Melting point and density of crystals of space group Cmcm

The table below lists the melting point and density of 7 crystals of space group Cmcm, calculated with r2SCAN in VASP 6.6.1. Melting points come from a machine-learned potential, with a correction to r2SCAN.

| crystal | melting point (K) | density (g/cm³) |
|---|---|---|
| ZrNi | 1528.7 | 7.528 |
| TiAl | 1532.1 | 3.804 |
| HfNi | 1705.8 | 12.399 |
| ZrAl | 1695.7 | 5.007 |
| CaSn | 1318.1 | 4.334 |
| HfPt | 2237.8 | 16.727 |
| HfAl | 1876.4 | 9.120 |

There was a general trend in the table for the melting point to be higher when the density was higher. ZrNi and TiAl went against the tendency. The density was higher for ZrNi (7.528 g/cm³) than for TiAl (3.804 g/cm³), while the melting point of ZrNi (1528.7 K) was lower than that of TiAl (1532.1 K).

At the top of the range for density was HfPt with 16.727 g/cm³. At the bottom was TiAl with 3.804 g/cm³. The 3 crystals that contain hafnium had a mean density of 12.749 g/cm³, the others one of 5.168 g/cm³. Along TiAl 3.804 g/cm³, ZrAl 5.007 g/cm³, HfAl 9.120 g/cm³, with one element stepping down its group, each step raised the density.